Calculations with r2SCAN in VASP 6.6.1 provide the minimum optical phonon frequency, maximum zone-centre phonon frequency without LO shift and degree of spin polarisation near the Fermi level of the 7 crystals that contain tin compiled below.

```
crystal	structure	min. optical phonon at Γ (cm⁻¹)	max. phonon at Γ, no LO shift (cm⁻¹)	degree of spin polarisation (%)
MnAuSn	half-Heusler	145.68	157	24
Fe2PtSn	F-43m	147.71	201	23
Fe3Sn	Cu3Au type	150.12	266	16
MnPtSn	half-Heusler	158.07	184	23
TiCo2Sn	Heusler	210.68	234	99
Fe3Sn	Fm-3m	174.53	254	66
Fe2CoSn	F-43m	180.94	247	58
```

The data show a tendency for the degree of spin polarisation near the Fermi level to be higher in crystals whose minimum optical phonon frequency is higher. The tendency does not hold for Fe3Sn (Cu3Au type) relative to MnAuSn: with 150.12 cm⁻¹ against 145.68 cm⁻¹, Fe3Sn (Cu3Au type) has the higher minimum optical phonon frequency, but its degree of spin polarisation near the Fermi level of 16 % is lower than that of MnAuSn, 24 %.